## Table of density and mean nearest-neighbour distance for crystals of space group P3m1 that contain platinum

The table lists 12 crystals of space group P3m1 that contain platinum together with their density and mean nearest-neighbour distance, calculated with EAM in LAMMPS. No calculation enters the mean atomic mass, which is given by the formula of each crystal.

```
crystal     mean atomic mass (u)  density (g/cm³)  mean nearest-neighbour distance (Å)
NiPt                       126.9             16.4                                2.548
CoCu2Pt3                   128.5             16.3                                2.582
Fe3CoPt2                   102.8             13.6                                2.524
Co2NiPt                     92.9             13.0                                2.495
Co2Ni2PdPt                  89.5             12.0                                2.523
CoNi2Cu2Pt                  83.1             11.7                                2.513
FeNi4Pt                     80.9             11.6                                2.490
Co3Cu4Pt                    78.3             11.0                                2.514
Al2CuPt2                   101.5             10.9                                2.496
FeCoNi9Pt                   69.8             10.5                                2.477
Al3CuPt                     67.9              7.1                                2.534
TiAl3Pt                     64.8              6.0                                2.644
```

The mean nearest-neighbour distance gives no reliable indication of the density in this set. The mean nearest-neighbour distance ranges from 2.477 Å for FeCoNi9Pt to 2.644 Å for TiAl3Pt.